We calculated the outward shift of the neighbours and maximum shift of a host atom of 14 point defects in crystals that contain nitrogen with PBEsol in VASP. The results are collected in the table below.

| crystal | crystal structure | defect | mean outward shift of neighbours (Å) | max. shift of a host atom (Å) |
|---|---|---|---|---|
| HfTi3C2N2 | P4/mmm | Hf-on-Ti antisite (next to 4 C and 2 N), cell of 32 atoms | 0.04 | 0.0 |
| SiGeN2O | Cm | Si-on-Ge antisite, cell of 30 atoms | -0.10 | 0.2 |
| ZnSiN2 | P3m1 | Zn vacancy, −0.75% biaxial strain in the (0001) plane, cell of 35 atoms | -0.02 | 0.1 |
| Ni2HN | P-4m2 | N vacancy, cell of 31 atoms | -0.17 | 0.2 |
| ScAlIn2N4 | C2/m | Al-on-In antisite, cell of 32 atoms | -0.15 | 0.3 |
| Hf4CN3 | R-3m | Hf vacancy (next to 6 N), cell of 31 atoms | 0.09 | 0.1 |
| TaNb3N4 | Pmm2 | Nb vacancy (site 2 of 3), cell of 31 atoms | 0.07 | 0.1 |
| AlIn2N3 | Cm | In vacancy (site 3 of 4), cell of 35 atoms | 0.09 | 0.2 |
| Si2N2O | Cmc2_1 | N vacancy, cell of 29 atoms | -0.08 | 0.3 |
| TaWN2 | Imm2 | Ta vacancy, cell of 31 atoms | 0.05 | 0.1 |
| Al3InN4 | P3m1 | In vacancy, cell of 31 atoms | 0.06 | 0.2 |
| AlGa5As2N4 | P3m1 | As-on-N antisite (site 3 of 4), cell of 36 atoms | 0.33 | 0.4 |
| ScV2BrN2 | P-6m2 | Br vacancy, cell of 23 atoms | 0.00 | 1.7 |
| ScAlInN3 | P3m1 | Sc-on-Al antisite, −1.5% biaxial strain in the (0001) plane, cell of 24 atoms | 0.07 | 0.1 |

The As-on-N antisite in AlGa5As2N4 has the largest outward shift of the neighbours, 0.33 Å. The N vacancy in Ni2HN has the smallest, -0.17 Å. The outward shift of the neighbours does not follow the maximum shift of a host atom in any clear way for these crystals. The 3 crystals that contain silicon have a mean outward shift of the neighbours of -0.07 Å. The mean for the other crystals is 0.04 Å.